### Transverse speed of sound, Young's modulus and Poisson's ratio of crystals that contain nitrogen

The table lists transverse speed of sound, Young's modulus and Poisson's ratio for 9 crystals that contain nitrogen. We compute every value with PET-OMat-S, running UPET.

<table>
<tr><th>crystal</th><th>transverse speed of sound (km/s)</th><th>Young's modulus (GPa)</th><th>Poisson's ratio</th></tr>
<tr><td>CrMoN2 (P6_3/mmc)</td><td>4.851</td><td>480.8</td><td>0.268</td></tr>
<tr><td>AlGa2In2N5 (I-4m2)</td><td>3.729</td><td>208.1</td><td>0.267</td></tr>
<tr><td>HfW5N6 (C2/m)</td><td>2.792</td><td>298.2</td><td>0.299</td></tr>
<tr><td>HfNb2Mo3N6 (P-62m)</td><td>4.428</td><td>468.2</td><td>0.258</td></tr>
<tr><td>YScN2 (P-3m1)</td><td>5.007</td><td>308.3</td><td>0.199</td></tr>
<tr><td>Zr6HfVN8 (P2/m)</td><td>4.052</td><td>328.0</td><td>0.270</td></tr>
<tr><td>Y3Sc4N7 (C2/m)</td><td>5.094</td><td>309.5</td><td>0.195</td></tr>
<tr><td>Ta2Nb3N5 (C2/m)</td><td>2.879</td><td>242.1</td><td>0.360</td></tr>
<tr><td>Zr7HfN8 (P2/m)</td><td>4.027</td><td>328.9</td><td>0.270</td></tr>
</table>

Transverse speed of sound and Poisson's ratio tend to pull in opposite directions here: a higher transverse speed of sound usually comes with a lower Poisson's ratio. Compare Zr6HfVN8 with AlGa2In2N5. With 4.052 km/s against 3.729 km/s, Zr6HfVN8 has the higher transverse speed of sound, yet its Poisson's ratio of 0.270 comes out higher than the 0.267 we find for AlGa2In2N5. The Poisson's ratio runs from 0.195 for Y3Sc4N7 up to 0.360 for Ta2Nb3N5. These results leave open whether every crystal in the list can be made, and some of them exist only on paper.